Here we compare 12 crystals of three elements. We calculate their density and volume per atom with r2SCAN+rVV10, using VASP. The formula gives the mean atomic mass directly, independent of the calculations.

| crystal | density (g/cm³) | volume per atom (Å³) | mean atomic mass (u) |
|---|---|---|---|
| Mn3ZnTe4 (P-43m) | 4.98 | 30.9 | 93 |
| AgBiTe2 (R-3m) | 8.15 | 29.1 | 143 |
| Sc2Ge2Te5 (P-3m1) | 5.63 | 28.6 | 97 |
| Sc2AlBi3 (P-6m2) | 7.56 | 27.2 | 124 |
| Sn2TeSe3 (P3m1) | 6.15 | 27.1 | 100 |
| GeSnSe2 (P4/mmm) | 5.95 | 24.4 | 87 |
| ZrSiTe (P4/nmm) | 6.04 | 22.6 | 82 |
| NaCuCl2 (R-3m) | 3.54 | 18.5 | 39 |
| NbW3S8 (Pmm2) | 6.78 | 18.4 | 75 |
| PbZrO3 (R3m) | 7.88 | 14.6 | 69 |
| NaZnN (half-Heusler) | 4.69 | 12.1 | 34 |
| GaBN2 (P-62m) | 4.01 | 11.2 | 27 |

On the whole, the crystals with the higher mean atomic mass also have the larger volume per atom. The tendency fails for Sc2AlBi3 against Mn3ZnTe4: the mean atomic mass of Sc2AlBi3 is higher (124 u versus 93 u), and still its volume per atom is smaller (27.2 Å³ versus 30.9 Å³). On average, the volume per atom is 27.7 Å³ for the 5 crystals that contain tellurium and 18.1 Å³ for the others.